Below are 7 crystals of three elements with their maximum zone-centre phonon frequency without LO shift, formation energy, density and density of states near the Fermi level. All values were calculated with HSE06 using the unnamed code.

| crystal | structure | max. phonon at Γ, no LO shift (cm⁻¹) | formation energy (eV/atom) | density (g/cm³) | DOS within 0.2 eV of the Fermi level (states/eV per atom) |
|---|---|---|---|---|---|
| V2FeMo | Heusler | 288 | 0.1381 | 8.3 | 0.239 |
| V2Zn5Al | C222 | 277 | −0.1105 | 6.2 | 0.275 |
| Nb2V3Mo | R-3m | 387 | −0.1483 | 7.8 | 0.343 |
| Ti2AlW | P4/mmm | 318 | −0.3034 | 7.9 | 0.402 |
| InCuPd2 | I4/mmm | 196 | −0.5907 | 10.6 | 0.205 |
| BeCu3O4 | P-43m | 737 | −0.8214 | 5.5 | 0.451 |
| ZrHf2N | Cmmm | 633 | −0.9937 | 10.8 | 0.312 |

Where the maximum zone-centre phonon frequency without LO shift is higher, the density of states near the Fermi level is mostly higher too. ZrHf2N and Ti2AlW do not fit. The maximum zone-centre phonon frequency without LO shift is higher for ZrHf2N (633 cm⁻¹ against 318 cm⁻¹), while the density of states near the Fermi level of ZrHf2N is lower (0.312 states/eV per atom against 0.402 states/eV per atom). The highest density of states near the Fermi level in the table belongs to BeCu3O4 (0.451 states/eV per atom), the lowest to InCuPd2 (0.205 states/eV per atom).